The table below lists the formation energy and density of 13 crystals of space group P4/nmm that contain germanium, calculated with PBEsol in GPAW.

| crystal | formation energy (eV/atom) | density (g/cm³) |
|---|---|---|
| PdSiGe | -0.01 | 7.136 |
| NaMgGe | -0.12 | 2.844 |
| CaCd3Ge | -0.21 | 6.472 |
| Mg4SiGe | -0.22 | 2.574 |
| WSiGe | -0.23 | 11.111 |
| PdIrGe | -0.25 | 13.348 |
| CaBe2Ge2 | -0.31 | 4.312 |
| NbPdGe | -0.32 | 9.218 |
| TiPdGe | -0.48 | 8.087 |
| TiGe | -0.50 | 6.283 |
| NiPdGe | -0.51 | 9.882 |
| ZrGeSb | -0.69 | 7.718 |
| YTiGe | -0.76 | 5.699 |

If you sort the crystals by density, the formation energy column shows no clear pattern.